**Point defects in crystals that contain titanium: computed maximum atomic spin moment and maximum gap near the Fermi level**

Calculations with AM05, carried out in SIESTA 5.4.2, give the maximum atomic spin moment and maximum gap near the Fermi level of the 7 point defects in crystals that contain titanium listed below. Before these calculations, all structures were relaxed with PBEsol.

| crystal | crystal structure | defect | max. spin moment of an atom (μB) | max. gap near the Fermi level (eV) |
|---|---|---|---|---|
| TiPtSn | half-Heusler | V-doped, cell of 24 atoms | 1.3 | 0.470 |
| TiO2 | P4_2/mnm | V-doped, cell of 24 atoms | 0.8 | 1.228 |
| KLaTi2O6 | P4/mmm | 16.7% N | 0.6 | 1.046 |
| BaSrTi2O6 | R3m | Ti vacancy (site 1 of 2), cell of 29 atoms | 0.6 | 1.255 |
| Zr2HfTiO8 | I-4 | Zr vacancy (4-fold site), cell of 23 atoms | 0.6 | 2.866 |
| ZrHf2TiO8 | Pm | 12.5% N | 0.5 | 1.799 |
| ZrTiPb2O6 | P4mm | O vacancy (next to 1 Ti), cell of 29 atoms | 0.0 | 1.751 |

- At one end of the range lies V-doped TiPtSn, with a maximum atomic spin moment of 1.3 μB. At the other lies the O vacancy in ZrTiPb2O6, with 0.0 μB.
- A tendency can be seen for the maximum gap near the Fermi level to be smaller in crystals whose maximum atomic spin moment is larger.
- Against this trend, the Zr vacancy in Zr2HfTiO8 has a larger maximum atomic spin moment than the O vacancy in ZrTiPb2O6 (0.6 μB and 0.0 μB), but a maximum gap near the Fermi level that is larger, 2.866 eV as opposed to 1.751 eV.
- A mean maximum atomic spin moment of 0.4 μB is found for the 3 crystals that contain zirconium, compared with 0.8 μB for the others.